GPAW calculations with PBE+D3(BJ) gave the maximum shift of a host atom, maximum gap near the Fermi level and defect formation energy of the 9 tellurium vacancies in crystals that contain tellurium set out in the table.

```
crystal	crystal structure	defect	max. shift of a host atom (Å)	max. gap near the Fermi level (eV)	defect formation energy (eV)
Mo2TeSe3	Pmm2	Te vacancy, cell of 23 atoms	0.111	0.21	2.627
WMo3Te2Se6	P3m1	Te vacancy (site 2 of 2), cell of 35 atoms	0.058	0.26	2.298
Bi4Te3S3	Cm	Te vacancy (next to 6 Bi), cell of 29 atoms	0.416	0.37	1.558
Ga8Te3Se3S2	P3m1	Te vacancy (site 1 of 3), cell of 47 atoms	0.557	0.37	1.529
W2TeS3	P3m1	Te vacancy, cell of 23 atoms	0.120	0.40	1.621
GaInTe2	P-6m2	Te vacancy (next to 3 Ga), cell of 31 atoms	0.879	0.45	2.106
WMo3Te2Se3S3	Pm	Te vacancy (next to 1 Mo and 2 W), cell of 23 atoms	0.116	0.45	2.356
GaTe	C2/m	Te vacancy (site 3 of 3), cell of 35 atoms	0.703	0.56	1.759
Ga2TeSe	Cm	Te vacancy (site 2 of 3), cell of 35 atoms	0.585	0.57	2.280
```

Maximum shift of a host atom and maximum gap near the Fermi level broadly go together here: a larger maximum shift of a host atom usually comes with a larger maximum gap near the Fermi level. It does not hold for the Te vacancy in Ga8Te3Se3S2 against the Te vacancy in WMo3Te2Se3S3: maximum shift of a host atom 0.557 Å against 0.116 Å, but maximum gap near the Fermi level 0.37 eV against 0.45 eV, so the maximum gap near the Fermi level of the Te vacancy in Ga8Te3Se3S2 is smaller. The defects are neutral, and their energies are for atoms exchanged with the pure elements.